For 10 crystals that contain silicon, the Young's modulus, density, transverse speed of sound and mean nearest-neighbour distance were calculated with PET-MAD-S 1.6 using UPET, and the results are given below.

| crystal | Young's modulus (GPa) | density (g/cm³) | transverse speed of sound (km/s) | mean nearest-neighbour distance (Å) |
|---|---|---|---|---|
| Zr3Si3N8 (R-3m) | 306.0 | 5.041 | 4.845 | 1.8926 |
| Si7Ge (P-43m) | 133.9 | 2.731 | 4.451 | 2.3642 |
| W2Si3Ge (Cm) | 381.1 | 10.554 | 3.928 | 2.5981 |
| MoSiAs (P4/nmm) | 257.5 | 7.288 | 3.785 | 2.5472 |
| SiGe (wurtzite) | 122.1 | 3.906 | 3.542 | 2.4021 |
| TiVSiGe (Pm) | 129.9 | 5.756 | 2.906 | 2.5287 |
| Cu2SiSeS2 (Imm2) | 84.8 | 4.453 | 2.692 | 2.2081 |
| SiGe6Sn5 (P31m) | 79.3 | 5.315 | 2.438 | 2.5496 |
| Hf3Si3N8 (Pm) | 92.0 | 6.596 | 2.242 | 1.8187 |
| Ca2Au3PdSi4 (C222) | 102.5 | 7.997 | 2.203 | 2.5865 |

In this table, Young's modulus and transverse speed of sound tend to rise together. Against this tendency, Ca2Au3PdSi4 combines a higher Young's modulus than Cu2SiSeS2 (102.5 GPa against 84.8 GPa) with a transverse speed of sound that is lower (2.203 km/s against 2.692 km/s). The highest transverse speed of sound in the table belongs to Zr3Si3N8 (4.845 km/s), the lowest to Ca2Au3PdSi4 (2.203 km/s).